**Crystals with the half-Heusler structure: band gaps**

The table lists the band gaps of 6 crystals with the half-Heusler structure, calculated with PBEsol in SIESTA. The crystal structures had been relaxed with r2SCAN before these calculations. The mean atomic mass in the table is not a calculated result but follows directly from the formula. As is usual for PBEsol, the calculated band gaps are likely smaller than measured ones.

| crystal | mean atomic mass (u) | band gap (eV) |
|---|---|---|
| ScAuGe | 105 | 0.3 |
| TiCoSb | 76 | 1.1 |
| VCoSi | 46 | 0.6 |
| HfNiGe | 103 | 0.6 |
| MgCdGe | 70 | 0.0 |
| ZrCoSb | 91 | 1.1 |

Comparing the band gap with the mean atomic mass across the table reveals no clear pattern. For the 3 crystals that contain germanium, the mean band gap comes to 0.3 eV. The remaining crystals have a mean of 0.9 eV.